**Aluminium interstitials: calculated maximum shift of a host atom and density of states near the Fermi level**

For each of the 11 aluminium interstitials below, the maximum shift of a host atom and density of states near the Fermi level were calculated with PBE, using VASP.

| crystal | crystal structure | defect | max. shift of a host atom (Å) | DOS within 0.4 eV of the Fermi level (states/eV per atom) |
|---|---|---|---|---|
| Zr10Al6O | P-31m | Al interstitial, cell of 35 atoms | 0.3 | 0.831 |
| Ti4AlInN2 | P-6m2 | Al interstitial, cell of 33 atoms | 1.7 | 0.515 |
| EuAl9Co2 | P6/mmm | Al interstitial, cell of 25 atoms | 1.1 | 0.487 |
| Mg14AlBi | P-6m2 | Al interstitial, cell of 33 atoms | 1.0 | 0.405 |
| Al4Ni | R-3m | Al interstitial, cell of 36 atoms | 2.4 | 0.399 |
| ZrTaAlC | P-3m1 | Al interstitial, cell of 33 atoms | 0.9 | 0.371 |
| Al3Ag | P4/mmm | Al interstitial, −1% biaxial strain in the (001) plane, cell of 33 atoms | 2.2 | 0.308 |
| Al12Mo | Im-3 | Al interstitial, cell of 27 atoms | 2.3 | 0.303 |
| AlInSbN | R3m | Al interstitial, cell of 29 atoms | 1.7 | 0.224 |
| AlGaSe3 | R-3 | Al interstitial, cell of 31 atoms | 0.6 | 0.199 |
| AlGaAsN | P3m1 | Al interstitial, cell of 37 atoms | 1.4 | 0.147 |

No clear trend links the density of states near the Fermi level to the maximum shift of a host atom among these crystals. The density of states near the Fermi level ranges from 0.147 states/eV per atom for the Al interstitial in AlGaAsN to 0.831 states/eV per atom for the Al interstitial in Zr10Al6O.